Minimum optical phonon frequency and elastic constant C12 in crystals of two elements, computed values

The table lists minimum optical phonon frequency and elastic constant C12 for 13 crystals of two elements, all calculated at the r2SCAN level with the unnamed code.

<table>
<tr><th>crystal</th><th>min. optical phonon at Γ (cm⁻¹)</th><th>C12 (GPa)</th></tr>
<tr><td>Mg3Sb2 (P-3m1)</td><td>77.56</td><td>39.91</td></tr>
<tr><td>YGa3 (Cu3Au type)</td><td>81.14</td><td>44.03</td></tr>
<tr><td>LuIn3 (Cu3Au type)</td><td>88.23</td><td>44.05</td></tr>
<tr><td>TiPt3 (Cu3Au type)</td><td>100.18</td><td>200.52</td></tr>
<tr><td>LuNi2 (cubic Laves)</td><td>117.03</td><td>114.20</td></tr>
<tr><td>NaAu2 (P6/mmm)</td><td>27.72</td><td>75.37</td></tr>
<tr><td>NiRu3 (P-6m2)</td><td>128.88</td><td>194.56</td></tr>
<tr><td>In2Cd (antifluorite)</td><td>84.94</td><td>37.80</td></tr>
<tr><td>RhRu3 (P-6m2)</td><td>124.73</td><td>198.21</td></tr>
<tr><td>TaW7 (P-4m2)</td><td>102.89</td><td>156.35</td></tr>
<tr><td>NbIr3 (Cu3Au type)</td><td>135.39</td><td>227.80</td></tr>
<tr><td>Sn4S5 (I4/m)</td><td>58.31</td><td>27.11</td></tr>
<tr><td>CdTe (wurtzite)</td><td>28.29</td><td>33.14</td></tr>
</table>

- Of all entries, NbIr3 has the highest elastic constant C12 (227.80 GPa) and Sn4S5 the lowest (27.11 GPa).
- In general, elastic constant C12 and minimum optical phonon frequency go up together here, with a few departures.
- Compare NaAu2 with In2Cd. The elastic constant C12 of NaAu2 is 75.37 GPa, that of In2Cd 37.80 GPa, and yet the minimum optical phonon frequency of NaAu2 (27.72 cm⁻¹) is lower than that of In2Cd (84.94 cm⁻¹).